### Computed gap between filled and empty levels, change in volume per atom and distance to the site's neighbours across selenium-doped crystals

The table below lists the gap between filled and empty levels, change in volume per atom and distance to the site's neighbours of 6 selenium-doped crystals, all calculated with SOGGA in VASP.

| crystal | crystal structure | defect | gap between filled and empty levels (eV) | change in volume (%) | mean distance to neighbours (Å) |
|---|---|---|---|---|---|
| Si | Cmcm | Se-doped, cell of 36 atoms | 0.0 | 0.493 | 2.512 |
| CaV2O6 | C2/m | Se-doped, cell of 54 atoms | 1.7 | 3.227 | 2.187 |
| SiB3 | Imma | Se-doped, cell of 64 atoms | 0.9 | 0.953 | 2.055 |
| SrTiO3 | I4/mcm | Se-doped, cell of 40 atoms | 1.0 | 0.938 | 2.000 |
| Si3N4 | P31c | Se-doped, cell of 28 atoms | 2.4 | 2.878 | 1.956 |
| MgO2 | Pa-3 | Se-doped, cell of 48 atoms | 2.9 | 3.716 | 1.823 |

As a rough rule in this table, the gap between filled and empty levels is larger for crystals whose change in volume per atom is larger, although not every pair follows it. One pair that goes against the trend is Se-doped CaV2O6 and Se-doped Si3N4. The change in volume per atom is 3.227 % for Se-doped CaV2O6 and 2.878 % for Se-doped Si3N4, while the gap between filled and empty levels is 1.7 eV and 2.4 eV, so the gap between filled and empty levels of Se-doped CaV2O6 is smaller despite its larger change in volume per atom. The 3 crystals that contain oxygen have a mean change in volume per atom of 2.627 %, against 1.441 % for the rest.